## Calculated band gap and maximum zone-centre phonon frequency without LO shift of crystals that contain phosphorus

The table lists the band gap and maximum zone-centre phonon frequency without LO shift of 8 crystals that contain phosphorus, calculated with PBE in the unnamed code. The calculations say nothing about whether each of these crystals can be made. Some of them have so far existed only on paper.

| crystal | band gap (eV) | max. phonon at Γ, no LO shift (cm⁻¹) |
|---|---|---|
| Al4SbAs2P (Amm2) | 0.706 | 379.4 |
| SnP2H5CI3 (Amm2) | 1.081 | 3106.2 |
| CaMgHf2P4 (P4/mmm) | 0.000 | 399.1 |
| SbPO5 (Cc) | 1.448 | 1288.3 |
| In3As2P (Imm2) | 0.000 | 292.9 |
| In5As3P2 (Imm2) | 0.000 | 302.0 |
| AsPO4 (Cmcm) | 1.422 | 1084.2 |
| GaB5P6 (P31m) | 0.985 | 781.9 |

The maximum zone-centre phonon frequency without LO shift and the band gap mostly rise together: crystals with a higher maximum zone-centre phonon frequency without LO shift usually show a larger band gap. The tendency does not hold for SnP2H5CI3 and SbPO5. Although SnP2H5CI3 has a higher maximum zone-centre phonon frequency without LO shift (3106.2 cm⁻¹, compared with 1288.3 cm⁻¹), its band gap is smaller: 1.081 eV against 1.448 eV.